### Point defects in crystals that contain aluminium: change in volume per atom and density of states near the Fermi level

The following table gives change in volume per atom and density of states near the Fermi level for each of 10 point defects in crystals that contain aluminium, as calculated at the r2SCAN level in the unnamed plane-wave code.

```
crystal,crystal structure,defect,change in volume (%),DOS within 0.4 eV of the Fermi level (states/eV per atom)
AlMo3C2,P6_3/mmc,25% Pb,2.8,0.7
Ti3Ta3Al2C4,P-3m1,"Zr-doped, cell of 48 atoms",0.8,0.3
Nb2AlMo2C3,P6_3/mmc,16.7% Cd,0.7,0.4
Al2Pt,antifluorite,"Ga-doped, cell of 48 atoms",0.3,0.4
Al6Ga2P3N5,R3m,"Ge-doped, cell of 48 atoms",0.1,0.1
Al3Cu,C2/m,2.08% Ga,-0.1,0.3
AlPt,P2_13,"Ir-doped, cell of 32 atoms",-0.2,0.3
ThAlRh,P-62m,11.1% Zn,-0.2,0.6
AlPd,CsCl type,"Ni-doped, cell of 32 atoms",-1.0,0.3
Ba10Al10InBi,Pmm2,10% Y,-1.9,0.5
```

In this table, the density of states near the Fermi level and the change in volume per atom show no clear relation to each other. Of all entries, Ba10Al10InBi with 10% Y shows the smallest change in volume per atom, -1.9 %, and AlMo3C2 with 25% Pb the largest, 2.8 %.